**On the minimum direct gap and effective hole mass of crystals that contain scandium**

Collected below are the minimum direct gap and effective hole mass of 9 crystals that contain scandium, obtained from r2SCAN calculations carried out with the unnamed plane-wave code. Before these calculations, all structures were relaxed with PBEsol.

| crystal | minimum direct gap (eV) | hole mass (mₑ) |
|---|---|---|
| Sc3Al2InN6 (C2/m) | 1.3 | 0.36 |
| ScInN2 (R-3m) | 3.1 | 0.42 |
| Sc3Al2BN6 (C2/m) | 0.5 | 0.45 |
| Sc3InN4 (C2/m) | 1.8 | 0.67 |
| SrSc2HfO6 (R32) | 3.5 | 0.87 |
| Sc2Pb3O5F2 (I4/mmm) | 2.9 | 0.89 |
| SrSc2ZrO6 (Pmc2_1) | 4.3 | 1.70 |
| ScTaO4 (Cmmm) | 3.1 | 2.08 |
| LaScTa2O8 (Cm) | 4.3 | 4.20 |

Broadly speaking, effective hole mass and minimum direct gap move together: the crystals whose effective hole mass is larger mostly show a larger minimum direct gap. The tendency is not without exceptions. Thus Sc3InN4 has a larger effective hole mass than ScInN2 (0.67 mₑ against 0.42 mₑ), yet its minimum direct gap is smaller: 1.8 eV compared with 3.1 eV. No crystal in the table exceeds LaScTa2O8 in effective hole mass (4.20 mₑ), and none falls below Sc3Al2InN6 (0.36 mₑ). Whether every crystal listed here can actually be made is not something such calculations reveal, and some are known only on paper.